## Table of mean nearest-neighbour distance, density and Fermi velocity for crystals of space group I4/mmm

This entry gives the calculated mean nearest-neighbour distance, density and Fermi velocity for 10 crystals of space group I4/mmm, obtained with WC in GPAW. The mean atomic mass does not come from the calculations. It follows from the formula.

```
crystal  mean nearest-neighbour distance (Å)  density (g/cm³)  mean atomic mass (u)  mean Fermi velocity (×10⁵ m/s)
TaAl2Pt                               2.7952             11.4                   107                             3.6
Al2Cu                                 2.6138              4.5                    39                            11.6
Sn                                    3.2872              7.4                   119                            15.4
TaAl2Cu                               2.6743              8.1                    75                             2.7
TaNi2                                 2.5756             12.8                    99                             4.2
HfPd2                                 2.7800             13.0                   130                             4.1
Al2Mo                                 2.6753              5.5                    50                             3.0
TiTaAl2                               2.8048              7.3                    71                             3.9
HfAu2                                 2.8910             17.4                   191                             3.0
TiIn2                                 2.9324              7.5                    93                             3.6
```

Of all entries, HfAu2 has the highest density (17.4 g/cm³) and Al2Cu the lowest density (4.5 g/cm³). As a rule, the mean atomic mass is higher where the density is higher, with some exceptions. Compared with Sn, TaAl2Cu has a higher density (8.1 g/cm³ against 7.4 g/cm³) and still a mean atomic mass that is lower (75 u against 119 u). The lower density of Sn compared with TaAl2Cu comes from the volume per atom, 26.494 Å³ against 15.240 Å³. This outweighs the heavier atoms of Sn. A mean density of 7.4 g/cm³ holds for the 5 crystals that contain aluminium, against 11.6 g/cm³ for the rest.